# Computed band gap and formation energy for a set of crystals of space group R-3m that contain oxygen

Listed below are 11 crystals of space group R-3m that contain oxygen with their band gap and formation energy, as obtained from PBE+D3(BJ) calculations in VASP 6.6.1. Unlike the other columns, the mean atomic mass is determined by the composition alone and does not come from the calculations.

```json
[
  {"crystal": "Tl2O", "band gap (eV)": 0.387, "mean atomic mass (u)": 141.6, "formation energy (eV/atom)": -0.6036},
  {"crystal": "Bi2TeO2", "band gap (eV)": 0.000, "mean atomic mass (u)": 115.5, "formation energy (eV/atom)": -0.6884},
  {"crystal": "HgBiO2", "band gap (eV)": 0.000, "mean atomic mass (u)": 110.4, "formation energy (eV/atom)": -0.6478},
  {"crystal": "Bi2SO2", "band gap (eV)": 1.298, "mean atomic mass (u)": 96.4, "formation energy (eV/atom)": -0.8801},
  {"crystal": "SnSb2O4", "band gap (eV)": 0.000, "mean atomic mass (u)": 60.9, "formation energy (eV/atom)": -0.9430},
  {"crystal": "Ta2Mo2O11", "band gap (eV)": 2.637, "mean atomic mass (u)": 48.7, "formation energy (eV/atom)": -2.4005},
  {"crystal": "Nb2Mo2O11", "band gap (eV)": 2.211, "mean atomic mass (u)": 36.9, "formation energy (eV/atom)": -2.3090},
  {"crystal": "V2Mo2O11", "band gap (eV)": 0.723, "mean atomic mass (u)": 31.3, "formation energy (eV/atom)": -2.0215},
  {"crystal": "Ca3As2O8", "band gap (eV)": 3.900, "mean atomic mass (u)": 30.6, "formation energy (eV/atom)": -2.3312},
  {"crystal": "CoNiO4", "band gap (eV)": 0.000, "mean atomic mass (u)": 30.3, "formation energy (eV/atom)": -0.7845},
  {"crystal": "FeNiO4", "band gap (eV)": 0.000, "mean atomic mass (u)": 29.8, "formation energy (eV/atom)": -0.9099}
]
```

When one element is exchanged for the next heavier member of its group, as in V2Mo2O11 0.723 eV, Nb2Mo2O11 2.211 eV, Ta2Mo2O11 2.637 eV, the band gap rises each time. Crystals with a larger band gap tend to have a lower formation energy.

Against this tendency, the formation energy of Tl2O (-0.6036 eV/atom) is higher than that of SnSb2O4 (-0.9430 eV/atom), even though the band gap of Tl2O (0.387 eV) is larger than that of SnSb2O4 (0.000 eV). When the table is divided into the 3 crystals that contain molybdenum and the rest, mean values of the band gap of 1.857 eV and 0.698 eV are found. Band gaps calculated with PBE+D3(BJ) are usually smaller than measured ones.